Here, 10 crystals that contain titanium are listed with their Debye temperature and Young's modulus. Each value was computed with PET-OMat-S in UPET 0.3.1.

```
crystal     structure  elastic Debye temperature (K)  Young's modulus (GPa)
Ti3CN2           Immm                         902.99                    434
HfTi2CN2         P3m1                         669.13                    403
Ti3NbN4        P4/mmm                         740.94                    360
ZrTi2N3          Cmmm                         724.06                    349
Hf2TiNbO8        Pmmm                         519.53                    240
HfTiNi2Sn2     Pmn2_1                         357.33                    179
Ti2InW         P4/mmm                         347.70                    176
TiRuBi2O6         R-3                         367.04                    152
TiMoSi           P3m1                         296.81                     82
Ti3Mo5          Im-3m                         171.36                     38
```

The columns for Young's modulus and Debye temperature show a trend. The Debye temperature mostly increases as the Young's modulus increases. The trend does not hold for HfTi2CN2 and Ti3NbN4. HfTi2CN2 has a Young's modulus of 403 GPa, while Ti3NbN4 has 360 GPa. However, HfTi2CN2 has a Debye temperature of 669.13 K, which is lower than the 740.94 K of Ti3NbN4.